**Crystals with the wurtzite structure: computed elastic constant C33, elastic constant C11 and lattice parameter c**

Below are the elastic constant C33, elastic constant C11 and lattice parameter c of 15 crystals with the wurtzite structure. These were computed, not measured. We used PET-MAD-S 1.6 as run in UPET. The mean atomic mass came from the formula alone, not from the calculations.

| crystal | C33 (GPa) | mean atomic mass (u) | C11 (GPa) | c (Å) |
|---|---|---|---|---|
| MgTe | 59 | 76 | 54 | 7.47 |
| CdSe | 76 | 96 | 72 | 7.07 |
| HgS | 87 | 116 | 72 | 6.86 |
| ZnTe | 95 | 96 | 81 | 7.09 |
| AlSb | 106 | 74 | 93 | 7.17 |
| BeTe | 123 | 68 | 108 | 6.58 |
| InP | 129 | 73 | 108 | 6.85 |
| GaAs | 142 | 72 | 123 | 6.61 |
| WP | 385 | 107 | 127 | 8.09 |
| AlP | 176 | 29 | 152 | 6.36 |
| BeSe | 175 | 44 | 155 | 6.00 |
| BeS | 218 | 21 | 190 | 5.65 |
| VN | 416 | 32 | 242 | 5.37 |
| GaN | 378 | 42 | 348 | 5.19 |
| SiC | 504 | 20 | 460 | 5.05 |

A higher elastic constant C11 generally went with a higher elastic constant C33. This was a tendency, not a strict rule. Compare BeSe with WP. The elastic constant C11 of BeSe was 155 GPa, that of WP was 127 GPa. The elastic constant C33 came to 175 GPa and 385 GPa. So the elastic constant C33 of BeSe was lower, against the tendency. Among the crystals that contain tellurium, 3 in all, the elastic constant C33 averaged 92 GPa. The remaining crystals averaged 233 GPa. In BeS 218 GPa, BeSe 175 GPa, BeTe 123 GPa, one element moved down its group. The elastic constant C33 fell without a break.